The table below contains 12 crystals of space group R3. For each of them it gives the mean nearest-neighbour distance and shear modulus, which were calculated with MACE-MPA-0+D3(BJ) using MACE.

| crystal | mean nearest-neighbour distance (Å) | shear modulus (GPa) |
|---|---|---|
| YAl3O6 | 1.9089 | 103 |
| Mg2SiSnO6 | 1.8903 | 93 |
| YAl2GaO6 | 1.9378 | 86 |
| Li4Ta3NbO12 | 1.9383 | 83 |
| HfZn2SnO6 | 1.9994 | 79 |
| YSc2InO6 | 2.1197 | 70 |
| Li4TaNb3O12 | 1.9343 | 65 |
| LuY3O6 | 2.2128 | 65 |
| Ga2InBiO6 | 2.0199 | 64 |
| GdGa3O6 | 1.9778 | 63 |
| Ca2TiSnO6 | 2.0452 | 58 |
| LaSc2RuO6 | 2.0730 | 42 |

Looking at the mean nearest-neighbour distance and the shear modulus side by side, one tends to fall as the other rises. Compare YSc2InO6 with GdGa3O6. Although YSc2InO6 has the larger mean nearest-neighbour distance (2.1197 Å, against 1.9778 Å for GdGa3O6), its shear modulus of 70 GPa is higher than the 63 GPa of GdGa3O6. LuY3O6 and Ca2TiSnO6 also go against the tendency. Of the two, LuY3O6 has the larger mean nearest-neighbour distance (2.2128 Å versus 2.0452 Å), and still its shear modulus is higher, with 65 GPa for LuY3O6 against 58 GPa for Ca2TiSnO6.